The table lists the calculated electron affinity, ionisation energy and minimum direct gap of 8 films with (110) faces, obtained with HSE06@PBE in GPAW. The crystal structures were relaxed beforehand with PBEsol.

```
crystal	crystal structure	film	electron affinity (eV)	ionisation energy (eV)	minimum direct gap (eV)
HfSiO4(110)	I4_1/amd	4.7 Å	3.3	9.116	5.8
GaN(110)	zinc blende	9.5 Å	3.8	6.661	2.8
GaAgTe2(110)	I-42d	4.4 Å	3.5	6.022	2.6
LiAgTe(110)	half-Heusler	6.9 Å	3.4	4.827	2.2
CdSe(110)	–	9 Å, Se at the surface	4.1	6.253	2.2
AlAs(110)	–	14 Å, As at the surface	4.3	5.755	2.1
CdTe(110)	zinc blende	11.4 Å	3.6	5.626	2.0
In5Sb3P2(110)	–	12 Å, P at the surface	4.3	5.014	0.7
```

HfSiO4(110) has the largest minimum direct gap in the table, at 5.8 eV, and In5Sb3P2(110) the smallest, at 0.7 eV. Minimum direct gap and ionisation energy tend to rise together, a larger minimum direct gap mostly going with a higher ionisation energy. LiAgTe(110) departs from this: its minimum direct gap is larger than that of CdTe(110) (2.2 eV against 2.0 eV), yet its ionisation energy is lower (4.827 eV against 5.626 eV).